Table of substitution energy, density of states near the Fermi level, distance to the site's neighbours and change in volume per atom for point defects in crystals that contain nitrogen

PBEsol calculations in VASP give the substitution energy, density of states near the Fermi level, distance to the site's neighbours and change in volume per atom of the 15 point defects in crystals that contain nitrogen listed here.

| crystal | crystal structure | defect | substitution energy (eV) | DOS within 0.4 eV of the Fermi level (states/eV per atom) | mean distance to neighbours (Å) | change in volume (%) |
|---|---|---|---|---|---|---|
| ZrHf2N2 | R3m | H-doped, cell of 35 atoms | 3.277 | 0.477 | 2.3107 | 0.00 |
| CaN2 | I4/mmm | Sr-doped, cell of 24 atoms | 0.218 | 0.451 | 2.6139 | 2.52 |
| Ti3Nb2N5 | C2/m | C-doped, cell of 30 atoms | 1.549 | 0.412 | 2.1220 | 0.38 |
| NbMoN2 | P-6m2 | In-doped, cell of 36 atoms | 2.125 | 0.394 | 2.2735 | 1.40 |
| ZrTi2CN2 | I4mm | P-doped, cell of 30 atoms | 4.477 | 0.337 | 2.3619 | 4.13 |
| Zr3Hf2NbN6 | P2/m | O-doped, cell of 24 atoms | -1.307 | 0.327 | 2.3151 | 0.09 |
| TaNbCN | R3m | Zr-doped, cell of 28 atoms | -1.177 | 0.313 | 2.2580 | 0.78 |
| HfTi2CN2 | P-3m1 | Mo-doped, cell of 24 atoms | 2.138 | 0.308 | 2.1982 | 0.24 |
| HfTiCN | I-4m2 | V-doped, cell of 32 atoms | 1.516 | 0.301 | 2.2042 | -0.48 |
| Zr3HfN4 | Pm-3m | Nb-doped, cell of 32 atoms | 1.407 | 0.298 | 2.3053 | -0.41 |
| Hf2TiCN2 | P3m1 | B-doped, cell of 24 atoms | 0.902 | 0.281 | 2.2289 | 0.97 |
| Nb4WCN4 | P3m1 | P-doped, cell of 40 atoms | 2.990 | 0.235 | 2.3316 | 2.38 |
| In3As2N | P3m1 | S-doped, cell of 24 atoms | -2.585 | 0.122 | 2.7304 | 4.76 |
| TaNb2N3 | P-6m2 | Mo-doped, cell of 24 atoms | 1.305 | 0.107 | 2.1974 | -0.66 |
| Al2In4PN5 | Cm | Ge-doped, cell of 24 atoms | 2.645 | 0.098 | 1.9683 | 1.27 |

The substitution energy ranges from -2.585 eV for S-doped In3As2N to 4.477 eV for P-doped ZrTi2CN2. In this table, substitution energy and distance to the site's neighbours show no clear relation.

Defect energies are for neutral defects, with atoms exchanged with the pure elements.